Table of calculated ionisation energy, electron affinity and minimum direct gap: films that contain arsenic

Listed below are 8 films that contain arsenic together with their ionisation energy, electron affinity and minimum direct gap. Each value comes from a calculation with PBEsol+D3(BJ) in GPAW 26.7.0. All calculations used structures that had been relaxed beforehand with PBE.

```
crystal           crystal structure    film  ionisation energy (eV)  electron affinity (eV)  minimum direct gap (eV)
AlIn2As2P(010)                   Cm   4.2 Å                     5.3                     3.5                     1.91
Al2Ga3As3P2(100)               Imm2   4.0 Å                     5.6                     3.7                     1.86
GaInSbAs(11-20)                 R3m   4.4 Å                     5.0                     3.9                     1.47
Ga3BiAs2(100)                 I-4m2   8.5 Å                     4.2                     4.0                     0.28
AlInAs2(11-20)                  R3m   8.4 Å                     5.2                     4.0                     1.21
In2AsP(11-20)                   R3m   8.6 Å                     5.1                     4.1                     0.96
AlBAs2(11-20)                   R3m  16.7 Å                     4.6                     4.3                     0.71
Al2InAs3(010)                  Imm2  12.4 Å                     5.2                     4.3                     1.16
```

Averaged over the 3 crystals that contain phosphorus, the electron affinity is 3.8 eV, compared with 4.1 eV for the rest. The minimum direct gap and the electron affinity mostly move in opposite directions. A crystal with a larger minimum direct gap usually has a smaller electron affinity. Comparing Al2InAs3(010) with Ga3BiAs2(100) shows an exception. The minimum direct gap of Al2InAs3(010) is larger (1.16 eV against 0.28 eV), while its electron affinity is larger (4.3 eV against 4.0 eV).